## Crystals of the CdI2 type and their lattice parameter a and minimum optical phonon frequency

Listed here are 13 crystals of the CdI2 type with their lattice parameter a and minimum optical phonon frequency, calculated with LDA in SIESTA.

| crystal | a (Å) | min. optical phonon at Γ (cm⁻¹) |
|---|---|---|
| SiO2 | 2.66 | 565.84 |
| GeO2 | 2.87 | 417.39 |
| TaO2 | 2.99 | 337.67 |
| Nb2N | 3.10 | 163.93 |
| VS2 | 3.11 | 260.46 |
| SnO2 | 3.20 | 418.91 |
| VSe2 | 3.28 | 150.74 |
| TaSe2 | 3.41 | 157.11 |
| NbSe2 | 3.43 | 152.03 |
| VTe2 | 3.56 | 111.35 |
| NiTe2 | 3.82 | 87.92 |
| MgI2 | 4.11 | 70.56 |
| BaGe2 | 4.22 | 108.53 |

The lattice parameter a ranges from 2.66 Å for SiO2 to 4.22 Å for BaGe2. The lattice parameter a tends to fall as the minimum optical phonon frequency rises.

Compare SnO2 and TaO2. The minimum optical phonon frequency is 418.91 cm⁻¹ for SnO2 and 337.67 cm⁻¹ for TaO2. The lattice parameter a of SnO2, 3.20 Å, is nevertheless larger than that of TaO2, 2.99 Å. The lattice parameter a shows no steady trend down the group (VSe2 3.28 Å, NbSe2 3.43 Å, TaSe2 3.41 Å). For the 4 crystals that contain oxygen, the mean lattice parameter a is 2.93 Å, against 3.56 Å for the rest.